Each row is one of 7 crystals that contain sodium. The columns hold elastic constant C11, shear modulus, density of states near the Fermi level and elastic constant C44. The values come from PBEsol calculations run in SIESTA 5.4.2.

| crystal | C11 (GPa) | shear modulus (GPa) | DOS within 0.2 eV of the Fermi level (states/eV per atom) | C44 (GPa) |
|---|---|---|---|---|
| NaTl3 (Cu3Au type) | 37 | 8.92 | 0.513 | 13 |
| NaPb3 (Cu3Au type) | 45 | 11.70 | 0.506 | 15 |
| NaSn3 (Cu3Au type) | 54 | 12.14 | 0.424 | 14 |
| NaGe2 (CdI2 type) | 90 | 16.90 | 0.457 | 10 |
| BaNa2NCl (P4/mmm) | 67 | 21.60 | 0.272 | 17 |
| BaNa2BrN (P4/mmm) | 60 | 21.95 | 0.314 | 18 |
| BaNa2IN (P4/mmm) | 54 | 22.46 | 0.301 | 20 |

The density of states near the Fermi level ranges from 0.272 states/eV per atom for BaNa2NCl to 0.513 states/eV per atom for NaTl3. A higher density of states near the Fermi level tends to go with a lower shear modulus. NaGe2 and NaSn3 run against this tendency. The density of states near the Fermi level of NaGe2 is higher, at 0.457 states/eV per atom against 0.424 states/eV per atom. Yet its shear modulus is higher, at 16.90 GPa against 12.14 GPa. The 3 crystals that contain barium have a mean density of states near the Fermi level of 0.296 states/eV per atom. The others have a mean of 0.475 states/eV per atom.